**Crystals that contain sulfur and their calculated effective hole mass, band gap and effective electron mass**

For 15 crystals that contain sulfur, the table reports effective hole mass, band gap and effective electron mass as obtained from calculations with LDA. These calculations were carried out in SIESTA 5.4.2. The geometries used here come from an earlier relaxation with r2SCAN.

| crystal | structure | hole mass (mₑ) | band gap (eV) | electron mass (mₑ) |
|---|---|---|---|---|
| K3SbS4 | I-43m | 1.446 | 2.066 | 0.45 |
| Cu2S | P4_32_12 | 1.062 | 0.718 | 0.26 |
| Ag3PS4 | Pmn2_1 | 0.894 | 1.125 | 0.22 |
| Zn2Pb2SeS3 | P3m1 | 0.720 | 0.644 | 0.67 |
| TaCu3SeS3 | R3m | 0.719 | 1.807 | 1.13 |
| Li3SbS4 | I-43m | 0.712 | 1.694 | 0.97 |
| ZnS | P6_3mc | 0.392 | 2.220 | 0.17 |
| HfS2 | Pca2_1 | 0.358 | 0.985 | 0.79 |
| Zn2Cd2SeS3 | P3m1 | 0.315 | 1.145 | 0.12 |
| Mg3Cd3Te4S2 | Pm | 0.315 | 0.721 | 0.14 |
| Al4CdAs4S | R3m | 0.263 | 1.486 | 0.12 |
| Zn4TeSe2S | P3m1 | 0.249 | 0.368 | 0.10 |
| ZnAg2SnS4 | Pmn2_1 | 0.236 | 0.364 | 0.10 |
| MgPb3S4 | R-3m | 0.187 | 0.313 | 0.26 |
| Cd6Te4SeS | Cm | 0.132 | 0.391 | 0.05 |

In most cases, a larger effective hole mass goes with a larger effective electron mass. One exception concerns Ag3PS4 and HfS2. Of the two, Ag3PS4 has the larger effective hole mass, at 0.894 mₑ compared with 0.358 mₑ. Its effective electron mass of 0.22 mₑ is nevertheless smaller than the 0.79 mₑ found for HfS2. A further exception is Zn2Cd2SeS3, which has a larger effective hole mass than MgPb3S4 (0.315 mₑ against 0.187 mₑ). Its effective electron mass, however, is smaller, at 0.12 mₑ against 0.26 mₑ. At 1.446 mₑ, the effective hole mass of K3SbS4 is the largest in the set. At 0.132 mₑ, that of Cd6Te4SeS is the smallest. Zn2Pb2SeS3 and TaCu3SeS3 have nearly the same effective hole mass, 0.720 mₑ and 0.719 mₑ. Their effective electron masses differ clearly, at 0.67 mₑ and 1.13 mₑ. The band gaps reported here come from LDA. They are usually smaller than measured values.